Calculations with PBEsol in GPAW 26.7.0 provided the electron affinity, ionisation energy and minimum direct gap for the 11 single layers in the following table. Before these calculations, all structures had been relaxed with rev-vdW-DF2.

```
crystal	electron affinity (eV)	ionisation energy (eV)	minimum direct gap (eV)
BN	1.3	5.9	4.628
SnPbO2	2.0	4.5	2.729
PbSe	3.3	4.5	1.171
GeSe	3.5	4.6	1.089
WTe2	3.7	4.8	1.110
WMoTe4	3.7	4.7	1.083
TiGeO3	3.9	5.7	2.117
GeSnSe2	4.0	4.8	1.105
MoS2	4.2	6.0	1.730
GeBiSbTe4	4.3	5.1	1.001
BP	4.3	5.2	0.861
```

Across the table, electron affinity and minimum direct gap tend to move in opposite directions: where the electron affinity is larger, the minimum direct gap is mostly smaller. For MoS2 and GeSe, the tendency is reversed. Although MoS2 has the larger electron affinity (4.2 eV against 3.5 eV), its minimum direct gap of 1.730 eV is larger than that of GeSe, 1.089 eV.